Here you'll find 7 crystals of space group P3m1. For each, the elastic constant C12, mean nearest-neighbour distance and elastic constant C33 were calculated with r2SCAN in the unnamed plane-wave code.

```
crystal     C12 (GPa)  mean nearest-neighbour distance (Å)  C33 (GPa)
Al2BiAs         38.61                                 2.54        123
Al6Sb3As2P      38.67                                 2.51        135
ZnCd5Se3S3      44.46                                 2.53         96
Zn5CdS6         55.15                                 2.35        146
GePbC2          69.85                                 2.05        334
NbMoSi         109.57                                 2.50        262
TaNbGe         124.46                                 2.62        273
```

The elastic constant C12 ranges from 38.61 GPa for Al2BiAs up to 124.46 GPa for TaNbGe. The elastic constant C33 and the elastic constant C12 mostly move together, so a higher elastic constant C33 usually means a higher elastic constant C12. Compare Al2BiAs with ZnCd5Se3S3. Although the elastic constant C33 of Al2BiAs is higher (123 GPa against 96 GPa), its elastic constant C12 is lower, at 38.61 GPa against 44.46 GPa.